### Calculated maximum atomic spin moment and elastic constant C33 for crystals of two elements

Listed below are 7 crystals of two elements together with their maximum atomic spin moment and elastic constant C33. All values were obtained from rVV10 calculations performed in the unnamed plane-wave code.

\begin{tabular}{lrrr}
\hline
crystal & structure & max. spin moment of an atom (μB) & C33 (GPa) \\
\hline
MnCl2 & CdI2 type & 4.37 & 28.9 \\
MnCl2 & R-3m & 4.34 & 29.8 \\
CoCl2 & R-3m & 2.51 & 34.3 \\
CoCl2 & CdI2 type & 2.51 & 32.1 \\
VCl2 & CdI2 type & 2.46 & 30.9 \\
NiCl2 & R-3m & 1.48 & 34.5 \\
TiCu & NiAs type & 0.43 & 154.5 \\
\hline
\end{tabular}

The elastic constant C33 and the maximum atomic spin moment broadly move in opposite directions: where the elastic constant C33 is higher, the maximum atomic spin moment is usually smaller. CoCl2 (R-3m) and VCl2 run against the tendency: with an elastic constant C33 of 34.3 GPa against 30.9 GPa, CoCl2 (R-3m) has the higher elastic constant C33, whereas its maximum atomic spin moment, 2.51 μB against 2.46 μB, is larger. Within the table, the elastic constant C33 is highest for TiCu, at 154.5 GPa, and lowest for MnCl2 (CdI2 type), at 28.9 GPa.